The table below lists the formation energy, lattice parameter a and density of 10 crystals of space group P4mm that contain oxygen, as calculated with HSE06 in VASP. The mean atomic mass given in the table is derived from the composition rather than from the calculations.

```
crystal  mean atomic mass (u)  formation energy (eV/atom)  a (Å)  density (g/cm³)
CaNbNO2                  35.8                      -2.384  3.813             4.35
NaNbO3                   32.8                      -2.633  3.900             4.41
KNbO3                    36.0                      -2.650  3.956             4.63
CsNbO3                   54.8                      -2.578  3.812             5.03
SrNbNO2                  45.3                      -2.418  3.914             5.37
BaTiO3                   46.6                      -3.280  3.956             6.02
BaNbNO2                  55.2                      -2.410  4.024             6.30
CaTaNO2                  53.4                      -2.441  3.852             6.64
SrTaNO2                  62.9                      -2.485  3.969             7.76
BaTaNO2                  72.9                      -2.469  4.046             8.53
```

The lattice parameter a ranges from 3.812 Å for CsNbO3 to 4.046 Å for BaTaNO2. A higher density is usually accompanied by a larger lattice parameter a in this table. Not every crystal fits. CaTaNO2 has a higher density than KNbO3 (6.64 g/cm³ against 4.63 g/cm³), but a smaller lattice parameter a (3.852 Å against 3.956 Å). Along the series CaNbNO2 3.813 Å, SrNbNO2 3.914 Å, BaNbNO2 4.024 Å, which differ only in one element from the same group, the lattice parameter a becomes larger at each step. A mean lattice parameter a of 4.009 Å is found for the 3 entries that contain barium, against 3.888 Å for the rest of the table.